Crystals of three elements: maximum atomic spin moments

Calculations with LDA (VWN) in FLEUR gave the maximum atomic spin moments shown here for 15 crystals of three elements. All structures had been relaxed with PBEsol before these calculations. Mean atomic mass: obtained from the formula, not computed.

| crystal | mean atomic mass (u) | max. spin moment of an atom (μB) |
|---|---|---|
| VCo2Sn (Heusler) | 72 | 0.90 |
| TiAl3O6 (R3) | 22 | 0.77 |
| KMnH3 (cubic perovskite) | 19 | 3.61 |
| CoNiPd2 (Cm) | 83 | 1.91 |
| TiCo4Mo (F-43m) | 63 | 0.00 |
| LiCuO2 (R-3m) | 26 | 0.00 |
| VW2N3 (Immm) | 77 | 1.03 |
| VCoAs2 (Pmn2_1) | 65 | 0.79 |
| CoNiCu2 (Imm2) | 61 | 1.47 |
| CeCoO3 (R-3c) | 49 | 0.75 |
| GdPtBi (P4_2/mmc) | 187 | 6.94 |
| NbVO4 (I-4m2) | 35 | 1.45 |
| VFeAs2 (Pmn2_1) | 64 | 1.57 |
| DyVO4 (I4_1/amd) | 46 | 4.89 |
| CoNi2W (Pmmm) | 90 | 0.00 |

Sorting the entries by maximum atomic spin moment does not bring the mean atomic mass into any clear order.